Here we collect 9 films that contain nitrogen and list their mean nearest-neighbour distance, surface energy and electron affinity. All values were calculated with LDA, using VASP 6.6.1.

| crystal | crystal structure | film | mean nearest-neighbour distance (Å) | surface energy (J/m²) | electron affinity (eV) |
|---|---|---|---|---|---|
| AlN(10-10) | wurtzite | 10.7 Å | 1.8296 | 2.5 | 3.20 |
| BN(11-20) | wurtzite | 3.8 Å | 1.4482 | 3.1 | 4.39 |
| B3PN2(100) | Imm2 | 5.5 Å | 1.5575 | 1.5 | 4.55 |
| LuScAlN3(010) | Imm2 | 9.0 Å | 2.1179 | 1.2 | 3.42 |
| LaLuN2(110) | P4/mmm | 5.0 Å | 2.2459 | 0.6 | 2.40 |
| Si2GeN4(010) | P2_1/m | 4.4 Å | 1.6902 | 3.0 | 5.46 |
| LuYN2(110) | P4/mmm | 4.7 Å | 2.2102 | 1.3 | 2.69 |
| Ga3As2N(11-20) | P3m1 | 7.4 Å | 2.1503 | 0.4 | 4.51 |
| ZnSiN2(11-20) | R3m | 9.1 Å | 1.7493 | 1.4 | 4.42 |

Compare surface energy and mean nearest-neighbour distance and you find that the higher the surface energy, the smaller the mean nearest-neighbour distance, in most but not all cases. A counterexample is AlN(10-10), which has a higher surface energy than B3PN2(100) (2.5 J/m² against 1.5 J/m²) and still a mean nearest-neighbour distance that is larger (1.8296 Å against 1.5575 Å). If we sort the table by mean nearest-neighbour distance, LaLuN2(110) comes out on top with 2.2459 Å and BN(11-20) at the bottom with 1.4482 Å.